# Point defects in crystals that contain silicon: change in volume per atom and distance to the site's neighbours

Below are the change in volume per atom and distance to the site's neighbours of 6 point defects in crystals that contain silicon. All values come from calculations with PET-OMat-S in UPET 0.3.1.

| crystal | crystal structure | defect | change in volume (%) | mean distance to neighbours (Å) |
|---|---|---|---|---|
| CaSi | Cmcm | Y-doped, cell of 32 atoms | -0.813 | 3.445 |
| SiC | R3m | 12.5% O | 2.115 | 2.144 |
| W3Mo2Si6Ge4 | I4mm | 12.5% As | 0.274 | 2.751 |
| SiSn6O8 | F-43m | V-doped, cell of 60 atoms | 3.868 | 1.758 |
| MgSiO3 | R32 | Al-doped, cell of 40 atoms | 1.717 | 1.941 |
| Si3N4 | P31c | Ag-doped, cell of 56 atoms | 1.750 | 2.073 |

Of all entries, V-doped SiSn6O8 shows the largest change in volume per atom and Y-doped CaSi the smallest, with 3.868 % and -0.813 % respectively. In general, a larger change in volume per atom goes with a smaller distance to the site's neighbours in this table. With a change in volume per atom of 2.115 %, SiC with 12.5% O exceeds Al-doped MgSiO3 (1.717 %) in this respect, yet the distance to the site's neighbours of SiC with 12.5% O, 2.144 Å, is larger than that of Al-doped MgSiO3, 1.941 Å.